Calculation of density, maximum atomic spin moment, band gap and volume per atom for crystals of three elements

The table lists the density, maximum atomic spin moment, band gap and volume per atom of 8 crystals of three elements, as calculated at the HSE06 level with the unnamed plane-wave code.

```
crystal  structure  density (g/cm³)  max. spin moment of an atom (μB)  band gap (eV)  volume per atom (Å³)
CoNiSe2       R-3m            5.969                             0.916           0.00                  19.2
V2Zn5Pt       C222            8.720                             2.252           0.00                  14.8
La2MoO2     I4/mmm            5.721                             4.316           0.00                  23.6
MnCdTe2      P-4m2            5.157                             4.670           1.60                  34.0
ZrVO4           Pc            5.368                             0.836           2.53                  10.6
CaReF6        R-3m            5.455                             1.788           4.06                  12.9
ScCrO3         R3c            4.591                             2.562           4.62                  10.5
GdGaO3        C2/m            7.077                             6.914           4.70                  12.9
```

The volume per atom of ZrVO4, 10.6 Å³, is close to that of ScCrO3, 10.5 Å³. The band gap, however, is 2.53 eV for ZrVO4 and 4.62 eV for ScCrO3. Where the volume per atom is larger, the band gap is mostly smaller. MnCdTe2 goes against this: its volume per atom is larger than that of CoNiSe2 (34.0 Å³ against 19.2 Å³), yet its band gap is larger (1.60 eV against 0.00 eV).